The following table gives calculated longitudinal speed of sound, mean nearest-neighbour distance and shear modulus for 16 crystals of space group P4/mmm. The calculations used PBE as implemented in the unnamed plane-wave code.

```json
[
  {"crystal": "MgIn3", "longitudinal speed of sound (km/s)": 2.9, "mean nearest-neighbour distance (Å)": 3.2308, "shear modulus (GPa)": 10},
  {"crystal": "La2TlCdAg4", "longitudinal speed of sound (km/s)": 2.9, "mean nearest-neighbour distance (Å)": 3.1369, "shear modulus (GPa)": 11},
  {"crystal": "In2TeSe", "longitudinal speed of sound (km/s)": 3.4, "mean nearest-neighbour distance (Å)": 3.0546, "shear modulus (GPa)": 21},
  {"crystal": "NaLiSc2Te4", "longitudinal speed of sound (km/s)": 4.0, "mean nearest-neighbour distance (Å)": 2.9253, "shear modulus (GPa)": 25},
  {"crystal": "BaSnSeO2", "longitudinal speed of sound (km/s)": 4.7, "mean nearest-neighbour distance (Å)": 2.4472, "shear modulus (GPa)": 46},
  {"crystal": "HfTi2PbO6", "longitudinal speed of sound (km/s)": 5.0, "mean nearest-neighbour distance (Å)": 2.0961, "shear modulus (GPa)": 32},
  {"crystal": "TiAu2MoO6", "longitudinal speed of sound (km/s)": 5.3, "mean nearest-neighbour distance (Å)": 2.0679, "shear modulus (GPa)": 48},
  {"crystal": "ZnCdO2", "longitudinal speed of sound (km/s)": 5.3, "mean nearest-neighbour distance (Å)": 2.2866, "shear modulus (GPa)": 49},
  {"crystal": "CaMgHf2P4", "longitudinal speed of sound (km/s)": 5.5, "mean nearest-neighbour distance (Å)": 2.6742, "shear modulus (GPa)": 60},
  {"crystal": "TaAlCo2", "longitudinal speed of sound (km/s)": 5.6, "mean nearest-neighbour distance (Å)": 2.5278, "shear modulus (GPa)": 93},
  {"crystal": "Hf2CN", "longitudinal speed of sound (km/s)": 6.2, "mean nearest-neighbour distance (Å)": 2.2997, "shear modulus (GPa)": 192},
  {"crystal": "HfWC2", "longitudinal speed of sound (km/s)": 6.3, "mean nearest-neighbour distance (Å)": 2.2369, "shear modulus (GPa)": 199},
  {"crystal": "KTa2AgO6", "longitudinal speed of sound (km/s)": 6.4, "mean nearest-neighbour distance (Å)": 2.1670, "shear modulus (GPa)": 89},
  {"crystal": "CaMgZr2P4", "longitudinal speed of sound (km/s)": 6.6, "mean nearest-neighbour distance (Å)": 2.6924, "shear modulus (GPa)": 56},
  {"crystal": "TiAg2MoO6", "longitudinal speed of sound (km/s)": 6.6, "mean nearest-neighbour distance (Å)": 2.0610, "shear modulus (GPa)": 76},
  {"crystal": "CaMgTi2P4", "longitudinal speed of sound (km/s)": 6.9, "mean nearest-neighbour distance (Å)": 2.6095, "shear modulus (GPa)": 50}
]
```

Replacing one element by the heavier members of its group lowers the longitudinal speed of sound at every step: CaMgTi2P4 6.9 km/s, CaMgZr2P4 6.6 km/s, CaMgHf2P4 5.5 km/s. Crystals with a higher longitudinal speed of sound generally have a higher shear modulus as well. CaMgTi2P4 has a higher longitudinal speed of sound than TaAlCo2 (6.9 km/s against 5.6 km/s), yet its shear modulus is lower, at 50 GPa against 93 GPa. Another counterexample is CaMgZr2P4, whose longitudinal speed of sound is higher than that of Hf2CN (6.6 km/s against 6.2 km/s), while its shear modulus, at 56 GPa, is lower than the 192 GPa of Hf2CN. The longitudinal speed of sound hardly distinguishes HfWC2 from KTa2AgO6, at 6.3 km/s and 6.4 km/s, whereas the shear modulus differs clearly: 199 GPa against 89 GPa.